### Point defects in crystals that contain germanium: outward shift of the neighbours and maximum shift of a host atom

Using LDA in GPAW 26.7.0, outward shift of the neighbours and maximum shift of a host atom were calculated for 8 point defects in crystals that contain germanium, and the table gives the results.

```
crystal    crystal structure                                                                                       defect  mean outward shift of neighbours (Å)  max. shift of a host atom (Å)
Nb3Ge                  Pm-3n                                                                 Nb vacancy, cell of 31 atoms                                  0.00                           0.17
SiGeO4                  P2_1                                                          Ge-on-Si antisite, cell of 24 atoms                                  0.12                           0.15
SiGeSn2O8               Immm                                                          Ge-on-Sn antisite, cell of 24 atoms                                 -0.08                           0.11
SiGe                    P3m1                                                   Si vacancy (site 1 of 6), cell of 47 atoms                                 -0.17                           0.38
Si3Ge3N8                  R3                                          N vacancy (next to 2 Ge and 1 Si), cell of 27 atoms                                 -0.11                           0.30
V3Ge                   Pm-3n                                                           Ge-on-V antisite, cell of 32 atoms                                  0.04                           0.11
Si2Ge                   P3m1                                                   Si vacancy (site 8 of 8), cell of 47 atoms                                 -0.37                           0.71
SiGe3                   C2/m  Si-on-Ge antisite (next to 4 Ge), +1% biaxial strain in the (11-20) plane, cell of 32 atoms                                 -0.03                           0.04
```

- Of the crystals in the table, the Ge-on-Si antisite in SiGeO4 has the largest outward shift of the neighbours, 0.12 Å, and the Si vacancy in Si2Ge the smallest outward shift of the neighbours, -0.37 Å.
- In most cases, the outward shift of the neighbours is smaller where the maximum shift of a host atom is larger.
- Against the trend, the outward shift of the neighbours of the Ge-on-Si antisite in SiGeO4 (0.12 Å) is larger than that of the Si-on-Ge antisite in SiGe3 (-0.03 Å), even though the maximum shift of a host atom of the Ge-on-Si antisite in SiGeO4 is larger, 0.15 Å against 0.04 Å.
- Comparing the Nb vacancy in Nb3Ge with the Ge-on-Sn antisite in SiGeSn2O8 gives a further exception: the maximum shift of a host atom is larger for the Nb vacancy in Nb3Ge (0.17 Å) than for the Ge-on-Sn antisite in SiGeSn2O8 (0.11 Å), but the outward shift of the neighbours is larger for the Nb vacancy in Nb3Ge (0.00 Å) than for the Ge-on-Sn antisite in SiGeSn2O8 (-0.08 Å).